**Computed shear modulus and transverse speed of sound for crystals that contain zirconium**

Calculations with MACE-MPA-0, carried out in MACE, provide the shear modulus and transverse speed of sound of the 17 crystals that contain zirconium listed in the table below.

| crystal | structure | shear modulus (GPa) | transverse speed of sound (km/s) |
|---|---|---|---|
| Zr2Hf3SnO2 | C2 | 55.28 | 2.34 |
| ZrSiN2O | Cc | 38.87 | 3.35 |
| Sc3ZrHf2FeTe2 | Amm2 | 37.47 | 2.21 |
| ZrHfMo2N4 | P4/mmm | 89.12 | 3.05 |
| Zr5C2O3 | R-3m | 85.57 | 3.52 |
| ZrHfSiGe | P4/mmm | 58.77 | 2.74 |
| ZrCdCu2 | Heusler | 50.45 | 2.47 |
| Zr7HfN8 | C2/m | 128.20 | 4.02 |
| Li4ZrPbO6 | C2 | 42.97 | 2.83 |
| Ba2SrZr3O9 | Pmm2 | 78.69 | 3.73 |
| BaZr2PbO6 | Pmm2 | 64.74 | 3.10 |
| ZrHf5N6 | P-6m2 | 148.87 | 3.44 |
| ZrNb2WN4 | P3m1 | 131.39 | 3.68 |
| Zr3C2N | P-3m1 | 182.64 | 5.21 |
| ZrSnTe | P4/nmm | 48.75 | 2.53 |
| Zr2Hf4NbN7 | C2/m | 125.21 | 3.38 |
| ZrNb2Re | P2/m | 64.01 | 2.45 |

As a general tendency, rather than a rule, the crystals with a higher shear modulus are also those with a higher transverse speed of sound. ZrNb2Re departs from this tendency: its shear modulus is higher than that of ZrSiN2O (64.01 GPa against 38.87 GPa), yet its transverse speed of sound is lower (2.45 km/s against 3.35 km/s).